Calculated distance to the site's neighbours, change in volume per atom and gap between filled and empty levels of nitrogen-doped crystals that contain germanium

The table below lists the distance to the site's neighbours, change in volume per atom and gap between filled and empty levels of 8 nitrogen-doped crystals that contain germanium, as calculated with PBEsol in Quantum ESPRESSO 7.5.

<table>
<tr><th>crystal</th><th>crystal structure</th><th>defect</th><th>mean distance to neighbours (Å)</th><th>change in volume (%)</th><th>gap between filled and empty levels (eV)</th></tr>
<tr><td>Si5Ge</td><td>P2/m</td><td>N-doped, cell of 24 atoms</td><td>2.05</td><td>-5.3</td><td>0.000</td></tr>
<tr><td>Si3GeC2</td><td>C222_1</td><td>N-doped, cell of 24 atoms</td><td>1.94</td><td>-0.7</td><td>0.000</td></tr>
<tr><td>MgZnGeO4</td><td>Imma</td><td>N-doped, cell of 28 atoms</td><td>1.97</td><td>0.3</td><td>0.000</td></tr>
<tr><td>Si5Ge3</td><td>P-43m</td><td>N-doped, cell of 32 atoms</td><td>2.07</td><td>-3.3</td><td>0.000</td></tr>
<tr><td>GeO2</td><td>P4_2/mnm</td><td>N-doped, −2% biaxial strain in the (001) plane, cell of 24 atoms</td><td>1.90</td><td>0.5</td><td>0.628</td></tr>
<tr><td>Si3GeO8</td><td>P-4</td><td>N-doped, cell of 24 atoms</td><td>1.71</td><td>1.4</td><td>0.796</td></tr>
<tr><td>TiSi2GeO8</td><td>Immm</td><td>N-doped, cell of 36 atoms</td><td>1.88</td><td>0.7</td><td>0.811</td></tr>
<tr><td>In2Ge2O7</td><td>C2/m</td><td>N-doped, cell of 33 atoms</td><td>1.82</td><td>0.4</td><td>1.077</td></tr>
</table>

Where the gap between filled and empty levels is larger, the distance to the site's neighbours is usually smaller. This does not hold for N-doped TiSi2GeO8 and N-doped Si3GeO8. The gap between filled and empty levels is 0.811 eV for N-doped TiSi2GeO8 and 0.796 eV for N-doped Si3GeO8, while the distance to the site's neighbours is 1.88 Å and 1.71 Å, so the distance to the site's neighbours of N-doped TiSi2GeO8 is larger. Averaged over the 5 crystals that contain oxygen, the gap between filled and empty levels is 0.662 eV. For the remaining crystals the mean is 0.000 eV.